Table of work function, surface energy and mean nearest-neighbour distance: films that contain silicon

Here we compare 14 films that contain silicon by their work function, surface energy and mean nearest-neighbour distance. The values are not measured but calculated, with LDA in SIESTA.

<table>
<tr><th>crystal</th><th>crystal structure</th><th>film</th><th>work function (eV)</th><th>surface energy (J/m²)</th><th>mean nearest-neighbour distance (Å)</th></tr>
<tr><td>BaSi(001)</td><td>Cmcm</td><td>22.5 Å</td><td>2.17</td><td>0.74</td><td>2.87</td></tr>
<tr><td>TiSiGe(100)</td><td>Fdd2</td><td>6.1 Å</td><td>4.08</td><td>2.24</td><td>2.50</td></tr>
<tr><td>ZrTiSi2(110)</td><td>Pmn2_1</td><td>9.7 Å</td><td>4.14</td><td>2.28</td><td>2.49</td></tr>
<tr><td>CaPd2Si2(100)</td><td>I4/mmm</td><td>4.2 Å</td><td>4.10</td><td>1.53</td><td>2.48</td></tr>
<tr><td>TiSi2(001)</td><td>Fddd</td><td>4.3 Å</td><td>4.00</td><td>2.26</td><td>2.47</td></tr>
<tr><td>PdSi(001)</td><td>P4/nmm</td><td>15.1 Å</td><td>4.32</td><td>1.47</td><td>2.43</td></tr>
<tr><td>ZrNiSi2(010)</td><td>Pmn2_1</td><td>5.7 Å</td><td>3.18</td><td>2.54</td><td>2.40</td></tr>
<tr><td>NiPtSiGe(110)</td><td>Pmc2_1</td><td>9.1 Å</td><td>4.95</td><td>1.60</td><td>2.32</td></tr>
<tr><td>FeSi2(110)</td><td>fluorite</td><td>7.6 Å</td><td>4.86</td><td>1.96</td><td>2.30</td></tr>
<tr><td>Co2SiGe(100)</td><td>P2_1</td><td>8.9 Å</td><td>4.65</td><td>1.96</td><td>2.30</td></tr>
<tr><td>NiPtSi2(100)</td><td>Pmn2_1</td><td>7.0 Å</td><td>4.94</td><td>2.14</td><td>2.29</td></tr>
<tr><td>NiIrSi2(100)</td><td>Pmn2_1</td><td>3.5 Å</td><td>4.67</td><td>2.40</td><td>2.22</td></tr>
<tr><td>Si3C(11-20)</td><td>P3m1</td><td>10.1 Å</td><td>4.70</td><td>0.80</td><td>1.99</td></tr>
<tr><td>SiC(10-10)</td><td>NiAs type</td><td>9.9 Å</td><td>6.12</td><td>3.67</td><td>1.99</td></tr>
</table>

No crystal in the table exceeds SiC(10-10) in work function, which reaches 6.12 eV there, and none falls below BaSi(001), at 2.17 eV. By and large, the work function falls as the mean nearest-neighbour distance rises in this table, so that a larger mean nearest-neighbour distance usually means a smaller work function. Not every pair fits, however. For ZrTiSi2(110) and ZrNiSi2(010) the mean nearest-neighbour distance is 2.49 Å and 2.40 Å, and the work function is 4.14 eV and 3.18 eV, so the larger mean nearest-neighbour distance here goes with the larger work function.